For 8 crystals of space group P4/mmm that contain molybdenum, the density, lattice parameter a and density of states near the Fermi level were calculated with PBEsol using ABINIT, and the results are collected in the following table. The mean atomic mass follows from the chemical formula alone and is not a result of the calculations.

\begin{tabular}{lrrrr}
\hline
crystal & density (g/cm³) & a (Å) & mean atomic mass (u) & DOS within 0.2 eV of the Fermi level (states/eV per atom) \\
\hline
W5Mo3 & 16.101 & 3.1452 & 151 & 0.5 \\
Ta5Mo3 & 14.886 & 3.2069 & 149 & 0.9 \\
AlIrMo2 & 11.559 & 2.7563 & 103 & 0.7 \\
Nb5Mo3 & 9.407 & 3.2098 & 94 & 0.8 \\
V5Mo3 & 8.197 & 3.0208 & 68 & 1.0 \\
Al5RhWMo & 7.299 & 3.8157 & 65 & 0.7 \\
Al5CuWMo & 6.898 & 3.7530 & 60 & 0.1 \\
Al5Mo3 & 5.869 & 3.7936 & 53 & 0.7 \\
\hline
\end{tabular}

With 3.8157 Å, Al5RhWMo shows the largest lattice parameter a of the set, whereas AlIrMo2, at 2.7563 Å, shows the smallest lattice parameter a. Where the density is higher, the lattice parameter a is mostly smaller. Compared with AlIrMo2, W5Mo3 has the higher density (16.101 g/cm³ against 11.559 g/cm³). Even so, its lattice parameter a is larger: 3.1452 Å against 2.7563 Å. Taken on their own, the 4 crystals that contain aluminium give a mean lattice parameter a of 3.5297 Å, against 3.1457 Å for the rest.